Calculated elastic constant C33, mean nearest-neighbour distance and shear modulus for crystals that contain phosphorus

The table holds the elastic constant C33, mean nearest-neighbour distance and shear modulus of 14 crystals that contain phosphorus. All values are my own calculations with PBE, run in VASP.

| crystal | structure | C33 (GPa) | mean nearest-neighbour distance (Å) | shear modulus (GPa) |
|---|---|---|---|---|
| Sr2PH | P4/mmm | 90.4 | 2.68 | 26.3 |
| Sc2PBr3 | P4/mmm | 156.8 | 2.67 | 31.8 |
| MgAgP | P-62m | 129.8 | 2.64 | 22.3 |
| Al4InAs2P3 | R3m | 142.3 | 2.42 | 40.2 |
| Li3LaBiP | P3m1 | 94.3 | 2.73 | 29.5 |
| Ti2AlNi2P | R3m | 263.1 | 2.39 | 77.8 |
| Al3P2N | P3m1 | 226.2 | 2.14 | 48.3 |
| Ga2AsP | P3m1 | 154.7 | 2.41 | 44.8 |
| YPO4 | I4_1/amd | 345.0 | 1.68 | 60.8 |
| AlP | wurtzite | 167.5 | 2.38 | 45.6 |
| Ca6BiPCl6 | P4/mmm | 78.7 | 2.87 | 22.6 |
| Mg2PCl | P3m1 | 98.1 | 2.51 | 14.7 |
| Al2AsP | P-4m2 | 114.1 | 2.42 | 43.4 |
| K5Ca2P3 | I4/mmm | 38.2 | 3.24 | 14.0 |

As a rule, a higher elastic constant C33 goes with a higher shear modulus in this table. Compare MgAgP with Li3LaBiP: the first has the higher elastic constant C33 (129.8 GPa against 94.3 GPa) and still the lower shear modulus (22.3 GPa against 29.5 GPa). I get a mean shear modulus of 51.1 GPa for the 5 crystals that contain aluminium and 29.6 GPa for the remaining ones. The shear modulus ranges from 14.0 GPa for K5Ca2P3 to 77.8 GPa for Ti2AlNi2P.